The table lists change in volume per atom and distance to the site's neighbours for 12 point defects in crystals that contain germanium, calculated with MACE-MPA-0 in MACE.

\begin{tabular}{lrrrr}
\hline
crystal & crystal structure & defect & change in volume (\%) & mean distance to neighbours (Å) \\
\hline
SiGeSn2O8 & Cmm2 & Al-doped, cell of 24 atoms & -4.127 & 1.9453 \\
Ge3N4 & Fd-3m & Au-doped, cell of 28 atoms & 2.217 & 2.1263 \\
GeSn2C & R3m & 14.3\% P & -0.819 & 2.5442 \\
Si2Ge5Sn & Cm & 20\% In & 6.283 & 2.6598 \\
Al2SiGeO7 & Cm & 14.3\% F & 26.618 & 1.6822 \\
Ge3C & Cm & 3.7\% Al & -0.309 & 1.9594 \\
CdGeN2 & P3m1 & 25\% Al, +1\% biaxial strain in the (0001) plane & -0.510 & 1.8241 \\
TiSiGe & Fdd2 & 8.33\% Zr & 1.217 & 2.7936 \\
Zn2SiGeN4 & Pc & 6.25\% S & 3.619 & 2.2500 \\
CrWSi2Ge2 & Amm2 & Ni-doped, cell of 36 atoms & 0.188 & 2.6173 \\
WSiGe2O8 & Immm & 6.25\% N & 0.286 & 1.8999 \\
GeTe & R3m & 12.5\% Cr & -2.966 & 2.9588 \\
\hline
\end{tabular}

In this set, the distance to the site's neighbours does not follow the change in volume per atom in any clear way. Of all entries, Al2SiGeO7 with 14.3% F has the largest change in volume per atom at 26.618 %, while Al-doped SiGeSn2O8 has the smallest at -4.127 %.